Maximum shift of a host atom and defect formation energy of point defects in crystals that contain lead

For 9 point defects in crystals that contain lead, the maximum shift of a host atom and defect formation energy were computed at the SevenNet-l3i5+D3(BJ) level in SevenNet and are listed here.

<table>
<tr><th>crystal</th><th>crystal structure</th><th>defect</th><th>max. shift of a host atom (Å)</th><th>defect formation energy (eV)</th></tr>
<tr><td>ZrTiPb2O6</td><td>Cm</td><td>Pb vacancy (site 1 of 2), cell of 29 atoms</td><td>0.4</td><td>4.0</td></tr>
<tr><td>Cd2PbTe2Se</td><td>Cm</td><td>Te vacancy (site 4 of 4), cell of 35 atoms</td><td>1.0</td><td>1.6</td></tr>
<tr><td>Pb2I3Br</td><td>P3m1</td><td>Br-on-Pb antisite (next to 3 Br and 3 I), cell of 24 atoms</td><td>1.6</td><td>2.0</td></tr>
<tr><td>ZrHfPb2O6</td><td>R3m</td><td>Hf-on-Pb antisite (site 1 of 2), cell of 30 atoms</td><td>0.2</td><td>0.0</td></tr>
<tr><td>ScNbPb2O6</td><td>Amm2</td><td>O vacancy (next to 1 Nb), cell of 29 atoms</td><td>0.6</td><td>4.7</td></tr>
<tr><td>GePbO4</td><td>Cmmm</td><td>O vacancy (4-fold site), cell of 23 atoms</td><td>1.8</td><td>1.2</td></tr>
<tr><td>BaPbF6</td><td>R-3m</td><td>F interstitial, +1.6% biaxial strain in the (0001) plane, cell of 25 atoms</td><td>0.9</td><td>0.5</td></tr>
<tr><td>HfTiPb2O6</td><td>Amm2</td><td>Hf-on-Pb antisite, cell of 30 atoms</td><td>0.9</td><td>-2.3</td></tr>
<tr><td>NbAlPb2O6</td><td>P4/mmm</td><td>Al interstitial, cell of 31 atoms</td><td>0.3</td><td>1.5</td></tr>
</table>

The largest maximum shift of a host atom in the table was found for the O vacancy in GePbO4, at 1.8 Å. The smallest maximum shift of a host atom was that of the Hf-on-Pb antisite in ZrHfPb2O6, at 0.2 Å. Across the table, the defect formation energy gave no clear indication of the maximum shift of a host atom.